The table below lists the distance to the site's neighbours, change in volume per atom and maximum gap near the Fermi level of 11 nitrogen-doped crystals, all calculated with PBEsol in the unnamed code.

| crystal | crystal structure | defect | mean distance to neighbours (Å) | change in volume (%) | max. gap near the Fermi level (eV) |
|---|---|---|---|---|---|
| Zn6TeSe3S2 | P2 | N-doped, cell of 24 atoms | 1.968 | -5.43 | 0.31 |
| CdGeP2 | I-42d | N-doped, cell of 32 atoms | 2.132 | -3.15 | 0.53 |
| AlIn5As2P4 | Cm | N-doped, cell of 36 atoms | 2.180 | -2.89 | 0.21 |
| ZnGa2S4 | I-4 | N-doped, cell of 35 atoms | 1.927 | -1.81 | 1.95 |
| VAg3O4 | C2/c | N-doped, cell of 32 atoms | 1.772 | -0.80 | 0.83 |
| GeO2 | P3_121 | N-doped, cell of 27 atoms | 1.839 | 0.18 | 1.76 |
| NbVO5 | Cc | N-doped, cell of 28 atoms | 1.906 | 0.57 | 0.95 |
| HfTi3O8 | Cm | N-doped, cell of 36 atoms | 2.011 | 0.59 | 2.04 |
| GdTaO4 | C2/c | N-doped, cell of 24 atoms | 1.929 | 0.72 | 2.32 |
| SiGeO4 | Cmmm | N-doped, cell of 24 atoms | 1.856 | 0.98 | 2.28 |
| AlHO2 | Pa-3 | N-doped, cell of 32 atoms | 1.322 | 1.18 | 4.11 |

There is a general tendency for the maximum gap near the Fermi level to be larger in crystals whose change in volume per atom is larger. The tendency does not hold for every pair. N-doped NbVO5 has the larger change in volume per atom (0.57 % against -1.81 % for N-doped ZnGa2S4), yet its maximum gap near the Fermi level of 0.95 eV is smaller than that of N-doped ZnGa2S4, at 1.95 eV. Averaged over the 7 entries that contain oxygen, the maximum gap near the Fermi level is 2.04 eV, compared with 0.75 eV for the rest.